## Table of Poisson's ratio, longitudinal speed of sound and transverse speed of sound for crystals that contain silver

The table lists the Poisson's ratio, longitudinal speed of sound and transverse speed of sound of 9 crystals that contain silver, calculated with MACE-MPA-0+D3(BJ) in MACE.

| crystal | Poisson's ratio | longitudinal speed of sound (km/s) | transverse speed of sound (km/s) |
|---|---|---|---|
| Zn2Ag4Si2S7O (P1) | 0.3758 | 4.0 | 1.80 |
| CdAg2SiTe4 (I-42m) | 0.3884 | 3.2 | 1.35 |
| NaAl2AgSe4 (I-4) | 0.4092 | 3.6 | 1.42 |
| Y2ScCu2AgO6 (C2) | 0.3662 | 5.6 | 2.55 |
| Li2AgCl3 (Immm) | 0.3155 | 4.3 | 2.25 |
| LaTi2AgO6 (P4/mmm) | 0.3147 | 7.1 | 3.72 |
| Al2CuAgSe4 (I-4) | 0.3704 | 4.3 | 1.93 |
| Ca3Ag3As2P (P-62m) | 0.2628 | 4.8 | 2.73 |
| LiTa2AgO6 (Cmmm) | 0.2654 | 6.0 | 3.41 |

The Poisson's ratio ranges from 0.2628 for Ca3Ag3As2P to 0.4092 for NaAl2AgSe4. For most crystals in the table, a higher transverse speed of sound is accompanied by a lower Poisson's ratio. One deviation is found for LaTi2AgO6 and Ca3Ag3As2P. The transverse speed of sound is 3.72 km/s for LaTi2AgO6 and 2.73 km/s for Ca3Ag3As2P, while the Poisson's ratio is 0.3147 and 0.2628, so the Poisson's ratio of LaTi2AgO6 is higher despite its higher transverse speed of sound.

It is not shown by calculations of this type that all of these crystals can be made. Some have so far only been described on paper.